Calculations with VASP 6.6.1 at the r2SCAN level have now been completed for 6 crystals that contain iron, and the table gives their net spin moment per atom outside the frozen 4f shells and band gap on the k-point mesh. All structures come from an earlier relaxation with PBE+U. Gaps under 0.1 eV are given as zero. Unlike the other columns, the mean atomic mass comes from the formula and not from the calculations.

| crystal | structure | net moment per atom, without frozen 4f (μB) | mean atomic mass (u) | gap on the k-point mesh (eV) |
|---|---|---|---|---|
| PrMn4Fe3O12 | Im-3 | 1.32 | 36.01 | 0.00 |
| PrFe4Co3O12 | Im-3 | 0.20 | 36.65 | 0.00 |
| Sr2SmFe3O8 | P4/mmm | 0.00 | 44.37 | 1.00 |
| DyYFe2O6 | Pmc2_1 | 0.00 | 45.91 | 1.76 |
| BaTbFe3O7 | Cmm2 | 0.42 | 47.98 | 1.97 |
| LaDyFe2O6 | Pmc2_1 | 0.00 | 50.91 | 1.78 |

As a rule, a higher mean atomic mass goes along with a larger band gap on the k-point mesh in this table. Against this trend, LaDyFe2O6 has a higher mean atomic mass than BaTbFe3O7 (50.91 u and 47.98 u), but its band gap on the k-point mesh of 1.78 eV is smaller than the 1.97 eV of BaTbFe3O7.